# Crystals that contain selenium: volume per atom, density and formation energy

We take 13 crystals that contain selenium and compare their volume per atom, density and formation energy, calculated with PBE using VASP. The formula alone gives the mean atomic mass. It does not depend on the calculations.

```
crystal	structure	volume per atom (Å³)	density (g/cm³)	mean atomic mass (u)	formation energy (eV/atom)
Nb2Se5	I4/mmm	40.27	3.421	82.95	-0.32
MgCd5Se3S3	P3m1	27.43	4.639	76.62	-0.73
MoSe2O9	P-3m1	12.73	4.327	33.16	-0.58
Zn2Hg2Te3Se	Cm	31.58	6.531	124.21	-0.30
Ir3Te5Se	Cm	23.83	10.016	143.74	-0.30
Cd2PbSe2S	Imm2	31.89	5.398	103.67	-0.53
Li3PSe2S2	Fmm2	21.59	2.633	34.23	-0.85
Ge7Se5S2	Immm	21.95	5.226	69.10	-0.20
CdSnTeSe	P3m1	34.92	5.204	109.42	-0.36
Li2PdSe2	Immm	21.58	4.282	55.65	-0.80
Cd4TeSe2S	Amm2	30.38	5.242	95.91	-0.56
In2CdSe4	P-42m	30.32	5.148	93.99	-0.58
Cd8Te3Se4S	P3m1	31.67	5.342	101.88	-0.54
```

Ir3Te5Se has the highest density in the table, 10.016 g/cm³, while Li3PSe2S2 has the lowest, 2.633 g/cm³. Crystals with a higher mean atomic mass tend to have a higher density as well, though not in every case. Compare Nb2Se5 and MoSe2O9. The mean atomic mass of Nb2Se5 is higher (82.95 u against 33.16 u), but its density is lower (3.421 g/cm³ against 4.327 g/cm³). Nb2Se5 is less dense than MoSe2O9 despite its heavier atoms because they take up more room, 40.27 Å³ per atom against 12.73 Å³. Density is mean atomic mass divided by volume per atom, so the larger volume explains it. The same thing happens with CdSnTeSe and Cd4TeSe2S. CdSnTeSe has the higher mean atomic mass of the two, 109.42 u compared with 95.91 u, and still its density of 5.204 g/cm³ is lower than that of Cd4TeSe2S, which is 5.242 g/cm³. The mean density is 6.467 g/cm³ for the 5 crystals that contain tellurium and 4.384 g/cm³ for all the others.